Using SIESTA, the net spin moment per atom, mean nearest-neighbour distance and density of 6 crystals of space group P4/mmm were calculated with vdW-DF-cx. The results are set out in the table below.

```json
[
  {"crystal": "FeCu", "net moment per atom (μB)": 1.29, "mean nearest-neighbour distance (Å)": 2.48, "density (g/cm³)": 8.681},
  {"crystal": "V2MnFe", "net moment per atom (μB)": 0.12, "mean nearest-neighbour distance (Å)": 2.46, "density (g/cm³)": 7.658},
  {"crystal": "Co3Ni", "net moment per atom (μB)": 1.36, "mean nearest-neighbour distance (Å)": 2.45, "density (g/cm³)": 9.320},
  {"crystal": "Sr2TaFeO6", "net moment per atom (μB)": 0.36, "mean nearest-neighbour distance (Å)": 2.10, "density (g/cm³)": 6.813},
  {"crystal": "Fe3Ni2", "net moment per atom (μB)": 1.69, "mean nearest-neighbour distance (Å)": 2.44, "density (g/cm³)": 8.728},
  {"crystal": "FeNi", "net moment per atom (μB)": 1.58, "mean nearest-neighbour distance (Å)": 2.48, "density (g/cm³)": 8.802}
]
```

On the whole, the density is higher where the net spin moment per atom is larger, though the tendency is not without exceptions. Compare Fe3Ni2 with Co3Ni. The net spin moment per atom of Fe3Ni2 is 1.69 μB, that of Co3Ni 1.36 μB, and yet the density of Fe3Ni2 (8.728 g/cm³) is lower than that of Co3Ni (9.320 g/cm³). The mean density is 8.950 g/cm³ for the 3 crystals that contain nickel and 7.717 g/cm³ for the rest of the table.